Substitution energy and gap between filled and empty levels of point defects in crystals that contain strontium

The table lists substitution energy and gap between filled and empty levels for 9 point defects in crystals that contain strontium. We compute every value with PBE, running SIESTA.

```
crystal         crystal structure                                                             defect  substitution energy (eV)  gap between filled and empty levels (eV)
Sr2TiSnO6                    I4/m                                         Ca-doped, cell of 40 atoms                     0.343                                      2.74
BaSrIn2O5                      Cc                                         Pb-doped, cell of 36 atoms                     4.033                                      1.35
Ba3Na2SrLi2H12              P-4m2                                         Hg-doped, cell of 40 atoms                     2.811                                      0.00
SrTiO3                     P4/mmm  Bi-doped, +1% biaxial strain in the (001) plane, cell of 30 atoms                     5.923                                      0.00
Ba2SrHf3O9                   Cmmm                                          N-doped, cell of 30 atoms                     5.112                                      0.67
Sr2TaGaO6                    I4/m                                          N-doped, cell of 40 atoms                     4.963                                      0.00
SrLi4S2Br2                 P4/mmm                                         Ag-doped, cell of 36 atoms                     1.734                                      2.63
SrLiSbS3                   P2_1/c                                         Co-doped, cell of 24 atoms                     2.994                                      0.22
Sr2ZrHfO6                    I4/m                                          N-doped, cell of 30 atoms                     5.227                                      0.00
```

When the substitution energy goes up, the gap between filled and empty levels mostly goes down. Take N-doped Ba2SrHf3O9 and Hg-doped Ba3Na2SrLi2H12. The substitution energy of N-doped Ba2SrHf3O9 is higher, 5.112 eV against 2.811 eV, but its gap between filled and empty levels, 0.67 eV, is larger than that of Hg-doped Ba3Na2SrLi2H12, 0.00 eV. The defects are neutral, and their energies are for atoms exchanged with the pure elements.